We calculate the density of states near the Fermi level and work function of 11 films that contain silicon with PW91 in VASP 6.6.1 and collect the values in the table below. The calculations start from structures already relaxed with PBEsol.

| crystal | crystal structure | film | DOS within 0.2 eV of the Fermi level (states/eV per atom) | work function (eV) |
|---|---|---|---|---|
| TiSi(010) | Cmmm | 8.3 Å | 0.846 | 3.6 |
| CoWSi(100) | Pnma | 6.0 Å | 0.715 | 4.6 |
| TiPdSi2(100) | Pmn2_1 | 3.9 Å | 0.688 | 4.6 |
| TiTaSi4(010) | Amm2 | 5.3 Å | 0.647 | 4.7 |
| HfSi(001) | Pnma | 10.4 Å | 0.626 | 4.1 |
| WSiGe(110) | I4mm | 11.5 Å | 0.587 | 4.4 |
| TiNiSi2(001) | Pmmn | 4.8 Å | 0.575 | 3.9 |
| WMoSi3Ge(010) | Amm2 | 9.1 Å | 0.475 | 4.3 |
| NiSi(001) | – | 8 Å, Ni at the surface | 0.436 | 4.4 |
| TaWSi4(010) | Cmmm | 15.9 Å | 0.341 | 4.3 |
| Pt4Si3Ge(100) | – | 11 Å, Ge at the surface | 0.316 | 4.8 |

TiSi(010) shows the smallest work function, 3.6 eV, and Pt4Si3Ge(100) the largest, 4.8 eV. Knowing the work function tells us little about the density of states near the Fermi level here.